Each row gives one of 10 crystals of four elements. The columns hold the formation energy, effective hole mass and mean nearest-neighbour distance, as calculated with PBE in the unnamed plane-wave code. These results do not settle whether each crystal can be made. Some are purely theoretical.

```json
[
  {"crystal": "AlInCdO4", "structure": "R3m", "formation energy (eV/atom)": -1.8494, "hole mass (mₑ)": 2.9, "mean nearest-neighbour distance (Å)": 2.02},
  {"crystal": "Al4SbAsP2", "structure": "R3m", "formation energy (eV/atom)": -0.4261, "hole mass (mₑ)": 0.3, "mean nearest-neighbour distance (Å)": 2.44},
  {"crystal": "Al2InAs2P", "structure": "Imm2", "formation energy (eV/atom)": -0.4308, "hole mass (mₑ)": 0.2, "mean nearest-neighbour distance (Å)": 2.45},
  {"crystal": "Sc3AlGaN5", "structure": "Cmcm", "formation energy (eV/atom)": -1.2697, "hole mass (mₑ)": 0.3, "mean nearest-neighbour distance (Å)": 2.14},
  {"crystal": "MgPb4Te2Se3", "structure": "R3m", "formation energy (eV/atom)": -0.5902, "hole mass (mₑ)": 0.2, "mean nearest-neighbour distance (Å)": 3.08},
  {"crystal": "AlGa2InO6", "structure": "R3", "formation energy (eV/atom)": -1.9926, "hole mass (mₑ)": 1.7, "mean nearest-neighbour distance (Å)": 1.95},
  {"crystal": "La2LuAl3O9", "structure": "P-3m1", "formation energy (eV/atom)": -3.1863, "hole mass (mₑ)": 0.9, "mean nearest-neighbour distance (Å)": 2.04},
  {"crystal": "AlGa3In2P6", "structure": "P3m1", "formation energy (eV/atom)": -0.3613, "hole mass (mₑ)": 0.2, "mean nearest-neighbour distance (Å)": 2.42},
  {"crystal": "BaTi3Pb2O9", "structure": "P3m1", "formation energy (eV/atom)": -2.5617, "hole mass (mₑ)": 1.7, "mean nearest-neighbour distance (Å)": 2.02},
  {"crystal": "Al2Ga3InN6", "structure": "P3m1", "formation energy (eV/atom)": -0.5995, "hole mass (mₑ)": 0.6, "mean nearest-neighbour distance (Å)": 1.95}
]
```

The formation energy tends to fall as the effective hole mass rises. Some crystals do not follow this. Compare AlInCdO4 with La2LuAl3O9. The effective hole mass of AlInCdO4 is larger, at 2.9 mₑ versus 0.9 mₑ. Its formation energy, at −1.8494 eV/atom versus −3.1863 eV/atom, is higher all the same. Likewise, Al4SbAsP2 has a larger effective hole mass than MgPb4Te2Se3, at 0.3 mₑ compared with 0.2 mₑ. Its formation energy of −0.4261 eV/atom is nevertheless higher than the −0.5902 eV/atom of MgPb4Te2Se3. AlGa3In2P6 has the highest formation energy in the table, at −0.3613 eV/atom. La2LuAl3O9 has the lowest, at −3.1863 eV/atom.